Below, 9 films that contain aluminium are listed together with their ionisation energy and band gap. All values were computed in CP2K 2026.2 with optB88-vdW. Prior to these calculations, all structures were relaxed with PBEsol.

<table>
<tr><th>crystal</th><th>crystal structure</th><th>film</th><th>ionisation energy (eV)</th><th>band gap (eV)</th></tr>
<tr><td>SrAlGeH(11-20)</td><td>P3m1</td><td>8.5 Å</td><td>4.10</td><td>0.558</td></tr>
<tr><td>Al2GaP3(11-20)</td><td>P3m1</td><td>5.8 Å</td><td>5.69</td><td>0.500</td></tr>
<tr><td>AlInO3(10-10)</td><td>P6_3/mmc</td><td>11.3 Å</td><td>5.91</td><td>1.327</td></tr>
<tr><td>Al2Si2O7(001)</td><td>C2/c</td><td>4.4 Å</td><td>6.53</td><td>3.838</td></tr>
<tr><td>Al2O3(010)</td><td>Pbcn</td><td>7.2 Å</td><td>6.69</td><td>2.421</td></tr>
<tr><td>TaAlSeO3(001)</td><td>–</td><td>10 Å, Se at the surface</td><td>6.22</td><td>1.233</td></tr>
<tr><td>AlBN2(010)</td><td>Cm</td><td>6.8 Å</td><td>4.84</td><td>1.871</td></tr>
<tr><td>Al2SbAs(11-20)</td><td>R3m</td><td>8.4 Å</td><td>5.31</td><td>0.985</td></tr>
<tr><td>Al2InP3(100)</td><td>I-4m2</td><td>4.0 Å</td><td>5.95</td><td>1.964</td></tr>
</table>

A higher ionisation energy is, for most entries, accompanied by a larger band gap. The trend does not hold for Al2GaP3(11-20) and AlBN2(010). Although the ionisation energy of Al2GaP3(11-20), 5.69 eV, is higher than that of AlBN2(010), 4.84 eV, the band gap of Al2GaP3(11-20) (0.500 eV) is smaller than that of AlBN2(010) (1.871 eV). The ionisation energy ranges from 4.10 eV for SrAlGeH(11-20) to 6.69 eV for Al2O3(010).